Calculations with PBEsol in GPAW gave the density and mean nearest-neighbour distance of the 13 crystals of two elements listed here.

| crystal | density (g/cm³) | mean nearest-neighbour distance (Å) |
|---|---|---|
| SnO2 (Pccn) | 4.652 | 1.948 |
| NiSi (Pmmn) | 6.345 | 2.341 |
| Si7Ge3 (Imm2) | 3.294 | 2.370 |
| SiGe (Cmc2_1) | 3.625 | 2.381 |
| Si2Sn (Imm2) | 3.971 | 2.434 |
| NbP (Pnma) | 6.491 | 2.481 |
| Nb5Si3 (I4/mcm) | 7.209 | 2.553 |
| Ag2Se (Cmce) | 8.349 | 2.665 |
| ReW3 (R-3m) | 19.857 | 2.714 |
| ZrAl2 (cubic Laves) | 4.633 | 2.792 |
| Ag3Pt (Cu3Au type) | 13.376 | 2.834 |
| NbAu (CsCl type) | 13.702 | 2.836 |
| PtPb2 (I4/mcm) | 14.617 | 2.942 |

A higher density generally went together with a larger mean nearest-neighbour distance. SnO2 and SiGe did not follow this tendency. SnO2 had the higher density of the two (4.652 g/cm³ against 3.625 g/cm³), but its mean nearest-neighbour distance of 1.948 Å was smaller than the 2.381 Å of SiGe.